Calculation of band gap, ionisation energy and electron affinity for films with (010) faces

In the table, calculated values of the band gap, ionisation energy and electron affinity are given for 13 films with (010) faces. The calculations were performed with VASP 6.6.1 at the PBE level.

| crystal | crystal structure | film | band gap (eV) | ionisation energy (eV) | electron affinity (eV) |
|---|---|---|---|---|---|
| Al2GaSbAs2(010) | Cm | 6.3 Å | 0.3 | 5.1 | 4.8 |
| K2NaAlAs2(010) | Ibam | 15.1 Å | 0.8 | 2.0 | 1.3 |
| YInB2N4(010) | Cm | 5.8 Å | 0.8 | 4.3 | 3.5 |
| RbAuBr3(010) | C2/m | 11.2 Å | 1.0 | 6.3 | 5.3 |
| SiGe(010) | Imm2 | 11.9 Å, H-capped | 1.1 | 4.5 | 3.5 |
| ScAlGaN3(010) | C2/c | 9.3 Å | 1.5 | 4.2 | 2.7 |
| ScInS3(010) | Cm | 7.6 Å | 1.5 | 6.4 | 4.9 |
| BaAg2SnSe4(010) | I222 | 3.9 Å | 1.8 | 5.7 | 3.9 |
| SiGeSn(010) | Cm | 4.2 Å, H-capped | 1.8 | 5.0 | 3.2 |
| Mg3Zn3Se5S(010) | Cm | 18.5 Å | 2.0 | 6.0 | 4.0 |
| TaNbO5(010) | Cm | 7.7 Å | 2.5 | 6.5 | 4.0 |
| TiO2(010) | Pbcn | 8.4 Å | 2.6 | 7.1 | 4.5 |
| SiGeO4(010) | Pc | 7.1 Å | 2.9 | 8.0 | 5.1 |

A larger electron affinity is, in most cases, accompanied by a higher ionisation energy. A departure from this tendency is seen for RbAuBr3(010) and TiO2(010). Although the electron affinity of RbAuBr3(010) (5.3 eV) is larger than that of TiO2(010) (4.5 eV), its ionisation energy is lower, at 6.3 eV against 7.1 eV.